### Calculated mean nearest-neighbour distance and surface energy of films that contain copper

The table covers 13 films that contain copper. Its columns give the mean nearest-neighbour distance and surface energy, as calculated with MEAM in LAMMPS.

| crystal | crystal structure | film | mean nearest-neighbour distance (Å) | surface energy (J/m²) |
|---|---|---|---|---|
| NiCu(10-10) | R-3m | 4.3 Å | 2.44 | 1.6 |
| Ni2Cu5(100) | C2/m | 4.1 Å | 2.44 | 1.4 |
| Co2Cu(10-10) | P-3m1 | 10.7 Å | 2.46 | 1.8 |
| Cu3Pd(111) | Cu3Au type | 4.3 Å | 2.46 | 1.3 |
| Ni2Cu3(110) | I4/mmm | 7.0 Å | 2.47 | 1.5 |
| CoCu4(100) | C2/m | 7.3 Å | 2.50 | 1.4 |
| NiCu3(111) | Cu3Au type | 6.1 Å | 2.50 | 1.2 |
| Cu2Pd5(100) | C2/m | 10.9 Å | 2.52 | 1.3 |
| Cu4Pd(010) | I4/m | 5.5 Å | 2.52 | 1.5 |
| Cu2Pt(100) | C2/m | 7.9 Å | 2.53 | 1.9 |
| Cu3Pt(111) | Cu3Au type | 4.2 Å | 2.55 | 1.4 |
| Cu5Pt(100) | C2/m | 20.9 Å | 2.55 | 1.3 |
| CuPt3(110) | Pmmm | 6.8 Å | 2.69 | 1.7 |

No clear link between the mean nearest-neighbour distance and the surface energy appears in these data. A similar mean nearest-neighbour distance does not mean a similar surface energy. Cu4Pd(010) and Cu2Pt(100) have a mean nearest-neighbour distance of 2.52 Å and 2.53 Å, but a surface energy of 1.5 J/m² and 1.9 J/m².